Computed distance to the site's neighbours and change in volume per atom across carbon-doped crystals that contain nitrogen

All values below come from GFN1-xTB calculations in tblite 0.8.0 and give the distance to the site's neighbours and change in volume per atom of 12 carbon-doped crystals that contain nitrogen.

```
crystal  crystal structure                     defect  mean distance to neighbours (Å)  change in volume (%)
V2N                  P-31m  C-doped, cell of 27 atoms                            2.037                  0.81
Si5PbN8               R-3m  C-doped, cell of 28 atoms                            1.992                  0.99
BN                wurtzite  C-doped, cell of 36 atoms                            1.580                  0.76
Ti2N              P4_2/mnm  C-doped, cell of 24 atoms                            2.104                  0.55
B3PN2                 P3m1  C-doped, cell of 24 atoms                            1.637                 −0.46
AlB5N6                  Cm  C-doped, cell of 48 atoms                            1.621                  0.46
HfTi4N5               C2/m  C-doped, cell of 30 atoms                            2.112                  0.90
B2PN                    Cm  C-doped, cell of 24 atoms                            1.657                 −0.11
B6PN5                   R3  C-doped, cell of 48 atoms                            1.610                  0.37
TiN              NiAs type  C-doped, cell of 36 atoms                            2.113                  0.58
B4PN3                   Cm  C-doped, cell of 40 atoms                            1.488                  2.40
ZrTi4N5               I4/m  C-doped, cell of 30 atoms                            2.108                  0.76
```

No clear trend links distance to the site's neighbours to change in volume per atom in this table. Crystals that contain boron (6 in the table) average 1.599 Å in distance to the site's neighbours, against 2.078 Å for the others. The largest distance to the site's neighbours belongs to C-doped TiN (2.113 Å), the smallest to C-doped B4PN3 (1.488 Å).